**Films with (100) faces compared by mean nearest-neighbour distance, work function and surface energy**

We calculated the mean nearest-neighbour distance, work function and surface energy of 10 films with (100) faces with r2SCAN in the unnamed plane-wave code, and the results are listed below.

```
crystal,crystal structure,film,mean nearest-neighbour distance (Å),work function (eV),surface energy (J/m²)
YSc2In2N5(100),C2/m,18.7 Å,2.2225,5.05,2.40
LaRu2As2(100),I4/mmm,6.3 Å,2.5517,4.05,1.61
InNiAg(100),I4mm,6.3 Å,2.5930,4.24,1.07
Zn3Ru(100),I4/mmm,5.6 Å,2.5738,4.50,1.86
Al2Ru(100),Fddd,10.6 Å,2.4987,4.61,2.60
Ti2In5(100),P4/mbm,9.9 Å,2.9015,3.88,1.19
Sc4AlN5(100),C2/m,13.5 Å,2.0842,3.05,3.73
InSb(100),I-4m2,9.0 Å,3.0012,4.58,0.39
VAl3(100),I4/mmm,9.4 Å,2.6371,4.41,2.10
HfCo2Si2(100),I4/mmm,3.7 Å,2.3005,4.73,2.57
```

If you sort the crystals by surface energy, the mean nearest-neighbour distance generally falls as you go, if not at every single step. Al2Ru(100) goes against this: its surface energy is higher than that of YSc2In2N5(100) (2.60 J/m² against 2.40 J/m²), yet its mean nearest-neighbour distance is larger (2.4987 Å against 2.2225 Å). Looking down the mean nearest-neighbour distance column, the largest value belongs to InSb(100) (3.0012 Å) and the smallest to Sc4AlN5(100) (2.0842 Å).